The table lists the calculated elastic constant C12, minimum direct gap and volume per atom of 10 crystals that contain potassium, obtained with PBEsol in GPAW. The column for mean atomic mass reflects the formula alone, not the calculations.

<table>
<tr><th>crystal</th><th>structure</th><th>C12 (GPa)</th><th>mean atomic mass (u)</th><th>minimum direct gap (eV)</th><th>volume per atom (Å³)</th></tr>
<tr><td>K4CdBi2</td><td>R-3m</td><td>7</td><td>98</td><td>0.5</td><td>45.495</td></tr>
<tr><td>K2Ca2BiAs</td><td>P4mm</td><td>4</td><td>74</td><td>1.1</td><td>36.071</td></tr>
<tr><td>K2Ca2SbAs</td><td>P4mm</td><td>4</td><td>59</td><td>1.5</td><td>35.163</td></tr>
<tr><td>KPbCl3</td><td>cubic perovskite</td><td>7</td><td>71</td><td>1.8</td><td>34.804</td></tr>
<tr><td>K3AuO</td><td>Pm-3m</td><td>8</td><td>66</td><td>0.5</td><td>28.031</td></tr>
<tr><td>K2GaInSe4</td><td>I-42m</td><td>13</td><td>72</td><td>2.0</td><td>26.572</td></tr>
<tr><td>K2LiInCl6</td><td>P4/mmm</td><td>13</td><td>41</td><td>1.7</td><td>26.396</td></tr>
<tr><td>KCdP</td><td>P4/nmm</td><td>14</td><td>61</td><td>0.6</td><td>24.884</td></tr>
<tr><td>Rb2KAsF6</td><td>Fm-3m</td><td>15</td><td>40</td><td>4.5</td><td>18.646</td></tr>
<tr><td>K2NaRhF6</td><td>Fm-3m</td><td>18</td><td>32</td><td>1.9</td><td>14.653</td></tr>
</table>

The elastic constant C12 broadly runs against the volume per atom: crystals whose volume per atom is larger mostly have a lower elastic constant C12. Although the volume per atom of K4CdBi2 is larger than that of K2Ca2SbAs (45.495 Å³ against 35.163 Å³), its elastic constant C12 is higher (7 GPa against 4 GPa).